This table reports the maximum atomic spin moments of 12 crystals that contain manganese, calculated with OFR2 using VASP 6.6.1. Mean atomic masses were obtained from the formulas and are not outputs of the calculations.

| crystal | mean atomic mass (u) | max. spin moment of an atom (μB) |
|---|---|---|
| MnAu2Sn (Heusler) | 141.90 | 4.039 |
| MnPt2Sn (Heusler) | 140.95 | 3.922 |
| MnAg2Sn (Heusler) | 97.35 | 4.013 |
| MnCo2Pb (Heusler) | 95.00 | 3.340 |
| MnCo2Sn (Heusler) | 72.88 | 3.229 |
| MnNi6Sn (Fm-3m) | 65.73 | 3.492 |
| MnNi3 (Cu3Au type) | 57.75 | 3.337 |
| MnNi (CsCl type) | 56.82 | 3.609 |
| MnFe2Co (P4/mmm) | 56.39 | 2.476 |
| MnFe3 (Fm-3m) | 55.62 | 2.193 |
| Mn3Si (Pm-3n) | 48.22 | 0.785 |
| Mn2N (P-31m) | 41.29 | 2.256 |

Among these crystals, MnAu2Sn has the largest maximum atomic spin moment, 4.039 μB, and Mn3Si the smallest maximum atomic spin moment, 0.785 μB. Crystals with a larger maximum atomic spin moment tend to have a higher mean atomic mass as well. An exception is MnNi: its maximum atomic spin moment (3.609 μB) is larger than that of MnCo2Sn (3.229 μB), yet its mean atomic mass, 56.82 u, is lower than that of MnCo2Sn (72.88 u). Splitting the table into the 5 crystals that contain tin and the rest gives mean values of maximum atomic spin moment of 3.739 μB and 2.571 μB, respectively. Close agreement in maximum atomic spin moment between MnAu2Sn (4.039 μB) and MnAg2Sn (4.013 μB) is not matched by their mean atomic mass, which is 141.90 u and 97.35 u.